## Calculated defect formation energy and density of states near the Fermi level for hydrogen interstitials in crystals that contain carbon

This page collects 12 hydrogen interstitials in crystals that contain carbon together with their defect formation energy and density of states near the Fermi level, which we calculated with r2SCAN using GPAW.

```
crystal   crystal structure                            defect  defect formation energy (eV)  DOS within 0.4 eV of the Fermi level (states/eV per atom)
Si11C                    Pm  H interstitial, cell of 25 atoms                          -0.1                                                      0.098
Nb2AsC             P6_3/mmc  H interstitial, cell of 33 atoms                           1.4                                                      0.334
HfTaC2                 R-3m  H interstitial, cell of 29 atoms                           1.8                                                      0.252
TiWMoC2                 R3m  H interstitial, cell of 36 atoms                          -0.4                                                      0.545
W2C                   P-31m  H interstitial, cell of 28 atoms                           0.6                                                      0.519
TaMoC2                P-6m2  H interstitial, cell of 37 atoms                          -0.3                                                      0.462
HfTaNbC3               P3m1  H interstitial, cell of 25 atoms                           1.6                                                      0.247
TaSiC2                  R3m  H interstitial, cell of 29 atoms                           0.3                                                      0.292
HfTiC2                 R-3m  H interstitial, cell of 29 atoms                           0.7                                                      0.137
HfC               rock salt  H interstitial, cell of 33 atoms                           0.9                                                      0.122
Ge5C                   P3m1  H interstitial, cell of 25 atoms                          -0.4                                                      0.140
Si2GeC                 P3m1  H interstitial, cell of 33 atoms                           1.0                                                      0.127
```

The H interstitial in TiWMoC2 shows the highest density of states near the Fermi level in this set, 0.545 states/eV per atom, and the H interstitial in Si11C the lowest, 0.098 states/eV per atom. No clear trend links the defect formation energy to the density of states near the Fermi level in the data shown here. The defect energies are for neutral defects, with the atoms exchanged with the pure elements.